**Crystals of space group I4_1/amd that contain oxygen and their refractive indices at 589 nm with excitons**

The following table gives the refractive indices at 589 nm with excitons of 6 crystals of space group I4_1/amd that contain oxygen, as calculated with G0W0+BSE in VASP. The crystal structures had been relaxed beforehand with r2SCAN. Unlike the other columns, the mean atomic mass was derived from the formula of each crystal rather than calculated.

| crystal | refractive index at 589 nm, with excitons | mean atomic mass (u) |
|---|---|---|
| LiAlO2 | 1.72 | 16 |
| LiGaO2 | 1.93 | 27 |
| LiScO2 | 1.95 | 21 |
| ZrSiO4 | 1.99 | 31 |
| ZrGeO4 | 2.05 | 38 |
| LiInO2 | 2.08 | 38 |

The highest refractive index at 589 nm with excitons in the table was found for LiInO2 (2.08), the lowest for LiAlO2 (1.72). A tendency was apparent for the refractive index at 589 nm with excitons to be higher in crystals whose mean atomic mass was higher.

This did not hold for LiGaO2 and LiScO2. The mean atomic mass of LiGaO2, 27 u, exceeded that of LiScO2, 21 u, but the refractive index at 589 nm with excitons of LiGaO2 was lower, at 1.93 against 1.95. For the series LiAlO2 1.72, LiGaO2 1.93, LiInO2 2.08, which differed only in one element taken from successive periods of the same group, the refractive index at 589 nm with excitons increased each time.